# Computed formation energy, elastic constant C33, bulk modulus and elastic constant C13 of crystals that contain silicon

Using SevenNet with SevenNet-0, the formation energy, elastic constant C33, bulk modulus and elastic constant C13 were calculated for 14 crystals that contain silicon, and the table below presents them side by side.

| crystal | formation energy (eV/atom) | C33 (GPa) | bulk modulus (GPa) | C13 (GPa) |
|---|---|---|---|---|
| YTaSi2O8 (I-4) | -2.92 | 249.1 | 190 | 121 |
| Mg2HfSiO6 (R3) | -2.92 | 221.7 | 155 | 73 |
| LaNbSi2O8 (I-4m2) | -2.78 | 363.4 | 170 | 122 |
| Mg4SiGeO8 (I-4) | -2.57 | 154.8 | 94 | 76 |
| HfCoPtSi2 (I-4m2) | -0.79 | 322.7 | 218 | 193 |
| LaMnCoSi2 (I-4m2) | -0.66 | 101.6 | 102 | 85 |
| Pd6Si2Ge (P-6) | -0.64 | 161.7 | 155 | 141 |
| Ni3PtSi2 (P-3m1) | -0.56 | 299.6 | 231 | 175 |
| CoRuSi2 (P4/mmm) | -0.49 | 349.1 | 206 | 188 |
| W3MoSi7Ge (I4mm) | -0.39 | 407.3 | 201 | 163 |
| AlCo4Si (P-6m2) | -0.36 | 410.6 | 189 | 93 |
| Ni3Si5Sb (P3m1) | -0.33 | 164.9 | 110 | 88 |
| Si9C (I-4) | 0.12 | 131.9 | 92 | 72 |
| Si3Sn2C5 (P3m1) | 0.30 | 343.3 | 182 | 94 |

Ni3PtSi2 stands out with a bulk modulus of 231 GPa, the highest in the table, while the bulk modulus of Si9C, at 92 GPa, is the lowest. A general trend links the two properties, in that a higher elastic constant C13 usually comes with a higher bulk modulus. Compare Pd6Si2Ge with AlCo4Si: Pd6Si2Ge has the higher elastic constant C13, 141 GPa against 93 GPa, while its bulk modulus of 155 GPa is lower than the 189 GPa of AlCo4Si. Although Mg2HfSiO6 and Si9C hardly differ in elastic constant C13 (73 GPa and 72 GPa), they are clearly apart in bulk modulus, the values being 155 GPa for Mg2HfSiO6 and 92 GPa for Si9C.